In this exercise we examine 10 crystals of space group P2_1/c that contain sulfur. The table reports their band gap and volume per atom, each calculated with PBEsol as implemented in GPAW 26.7.0.

| crystal | band gap (eV) | volume per atom (Å³) |
|---|---|---|
| MnIrS4 | 0.00 | 13.83 |
| MnRhS4 | 0.00 | 13.84 |
| TiMnS4 | 0.00 | 15.56 |
| OsAsS | 1.21 | 16.14 |
| WS2 | 0.00 | 16.73 |
| PdSeS | 0.00 | 19.70 |
| ZrS2 | 0.48 | 19.79 |
| RbBS3 | 2.21 | 22.96 |
| Sn2SeS | 0.53 | 24.64 |
| BaSnS2 | 1.62 | 28.20 |

Averaged over the 3 crystals that contain manganese, the band gap is 0.00 eV. For the remaining crystals the mean is 0.86 eV. A larger band gap is generally accompanied by a larger volume per atom in this table. The tendency does not hold in every case. Compare OsAsS and PdSeS: the former has the larger band gap (1.21 eV against 0.00 eV), but its volume per atom is smaller (16.14 Å³ against 19.70 Å³).